Distance to the site's neighbours and maximum atomic spin moment across a set of point defects in crystals that contain vanadium

Using the unnamed code with r2SCAN, the distance to the site's neighbours and maximum atomic spin moment were calculated for 10 point defects in crystals that contain vanadium, and the results are collected in the table below.

| crystal | crystal structure | defect | mean distance to neighbours (Å) | max. spin moment of an atom (μB) |
|---|---|---|---|---|
| YVO4 | I4_1/a | Hf-doped, cell of 24 atoms | 1.966 | 0.195 |
| LuVO4 | I4_1/amd | P-doped, cell of 36 atoms | 2.111 | 0.362 |
| V2O5 | C2/c | 3.33% N | 1.849 | 0.689 |
| MgVO3 | Cmcm | Bi-doped, cell of 40 atoms | 2.090 | 0.809 |
| VAg3Te4 | P-43m | Cd-doped, cell of 32 atoms | 2.788 | 1.021 |
| VO2 | rutile | 25% Se | 2.565 | 1.101 |
| VPt3 | I4/mmm | 6.67% Au | 2.787 | 1.414 |
| V2Br3Cl3 | – | 16.7% S, sheet | 2.226 | 1.740 |
| Ta2VO6 | P4_2/mnm | Sb-doped, cell of 36 atoms | 2.207 | 2.006 |
| LiVMnO4 | Cmcm | 6.25% N | 1.792 | 3.998 |

No clear tendency links the maximum atomic spin moment to the distance to the site's neighbours in these results. The maximum atomic spin moment ranges from 0.195 μB for Hf-doped YVO4 up to 3.998 μB for LiVMnO4 with 6.25% N.